Below are the calculated density and volume per atom of 9 crystals that contain hafnium. The calculations used PBE as implemented in Quantum ESPRESSO. The mean atomic mass is not a result of the calculations, but follows directly from the chemical formula.

```
crystal            mean atomic mass (u)  density (g/cm³)  volume per atom (Å³)
Sr3HfMoO7 (I4mm)                  54.11              6.3                  14.3
ZrHfNb2Se8 (P2/m)                 90.61              6.9                  22.0
Hf2Ti3O10 (R-3m)                  44.04              7.3                  10.0
ZrHf2TiO8 (P1)                    52.01              7.5                  11.5
HfGeO4 (P2_1/c)                   52.52              7.8                  11.2
HfFePdSi2 (I-4m2)                 79.39              9.0                  14.7
HfTiN (Cmmm)                      80.12              9.5                  14.0
Hf5N5O2 (C2/m)                    82.87             11.7                  11.8
Zr2Hf5N7 (C2/m)                   83.78             11.8                  11.8
```

In volume per atom, the table spans from Hf2Ti3O10, at 10.0 Å³, up to ZrHfNb2Se8, at 22.0 Å³. As a rule, though not without exceptions, the mean atomic mass is higher for crystals whose volume per atom is larger. A departure from this pattern is seen for HfFePdSi2 and Zr2Hf5N7. Their volumes per atom are 14.7 Å³ and 11.8 Å³, so HfFePdSi2 has the larger volume per atom, but the mean atomic masses are 79.39 u and 83.78 u, so the mean atomic mass of HfFePdSi2 is lower. Averaged over the 5 crystals that contain oxygen, the volume per atom is 11.8 Å³, while the remaining crystals average 15.6 Å³.

These results do not tell us whether all of the crystals can be made. Some of them exist only on paper.